Net spin moment per atom and mean nearest-neighbour distance for a set of crystals that contain iron

Listed below are the net spin moment per atom and mean nearest-neighbour distance of 20 crystals that contain iron, as calculated in CP2K with LDA. The mean atomic mass requires no calculation. It is obtained from the formula of each crystal.

| crystal | structure | net moment per atom (μB) | mean nearest-neighbour distance (Å) | mean atomic mass (u) |
|---|---|---|---|---|
| ScFeBi2O6 | R3 | 0.500 | 2.045 | 61.5 |
| FeSe2 | P6_3/mmc | 0.645 | 2.386 | 71.3 |
| Fe3PO7 | R3m | 1.362 | 1.726 | 28.2 |
| FeCoSb4 | Fdd2 | 0.164 | 2.522 | 100.3 |
| FeS | R-3m | 0.000 | 2.359 | 44.0 |
| MnGaFeAs | P2_1 | 0.769 | 2.340 | 63.9 |
| FeTe2 | P-3m1 | 0.420 | 2.555 | 103.7 |
| Mn2FeP6C6 | P-31m | 0.132 | 1.699 | 28.2 |
| BiFeO3 | P4mm | 0.000 | 1.970 | 62.6 |
| FeP | Pnma | 0.000 | 2.189 | 43.4 |
| Mn5FeGe2 | Amm2 | 1.168 | 2.447 | 59.5 |
| FeSe | zinc blende | 0.287 | 2.234 | 67.4 |
| FeSn | P6/mmm | 0.923 | 2.602 | 87.3 |
| Mn2FeC6N6 | P-31m | 0.667 | 1.357 | 21.5 |
| Fe5Co2Ni3 | P2/m | 1.774 | 2.451 | 57.3 |
| Fe2CoSn3 | Cmmm | 0.449 | 2.552 | 87.8 |
| FeSi | P6/mmm | 0.552 | 2.344 | 42.0 |
| NaLa2FeO6 | R-3 | 0.300 | 1.970 | 45.3 |
| FeTe | NiAs type | 0.978 | 2.568 | 91.7 |
| FeNiSb | half-Heusler | 1.155 | 2.478 | 78.8 |

Of the crystals in the table, FeSn has the largest mean nearest-neighbour distance (2.602 Å) and Mn2FeC6N6 the smallest (1.357 Å). Crystals with a higher mean atomic mass tend to have a larger mean nearest-neighbour distance as well, although the relation is not strict. Compared with FeSi, BiFeO3 has the higher mean atomic mass (62.6 u against 42.0 u) and nevertheless the smaller mean nearest-neighbour distance (1.970 Å against 2.344 Å), contrary to the tendency.